**Table of change in volume per atom and distance to the site's neighbours for point defects in crystals that contain indium**

Here are 10 point defects in crystals that contain indium. The change in volume per atom and distance to the site's neighbours in each row come from LDA calculations run in VASP.

| crystal | crystal structure | defect | change in volume (%) | mean distance to neighbours (Å) |
|---|---|---|---|---|
| InN | wurtzite | 25% Si | 13.84 | 2.5630 |
| Al2GaInO6 | P-3m1 | 5.56% Cl | 5.98 | 2.3596 |
| AlInCu2O4 | P2/m | 6.25% As | 2.80 | 2.4908 |
| InP | wurtzite | Pb-doped, cell of 36 atoms | 1.41 | 2.6536 |
| In2AsP | P3m1 | Se-doped, cell of 36 atoms | 1.05 | 2.7030 |
| InCuO2 | P6_3/mmc | 12.5% Sn, −3.6% biaxial strain in the (0001) plane | 0.57 | 2.0957 |
| Al3InN4 | Pm-3m | 6.25% C | 0.27 | 2.0876 |
| In2S3 | R-3c | 25% Cd | 0.08 | 2.6307 |
| GaInAs2 | P3m1 | Cd-doped, cell of 32 atoms | -0.62 | 2.5490 |
| InAs | zinc blende | Al-doped, cell of 32 atoms | -1.33 | 2.4683 |

The distance to the site's neighbours ranges from 2.0876 Å for Al3InN4 with 6.25% C up to 2.7030 Å for Se-doped In2AsP. No clear link between the distance to the site's neighbours and the change in volume per atom shows up in these rows.

If we group by whether the crystals contain aluminium, the 3 that do average 2.3127 Å in distance to the site's neighbours, and the others 2.5233 Å. InN with 25% Si and Cd-doped GaInAs2 have nearly the same distance to the site's neighbours, 2.5630 Å and 2.5490 Å, but clearly different changes in volume per atom: 13.84 % against -0.62 %.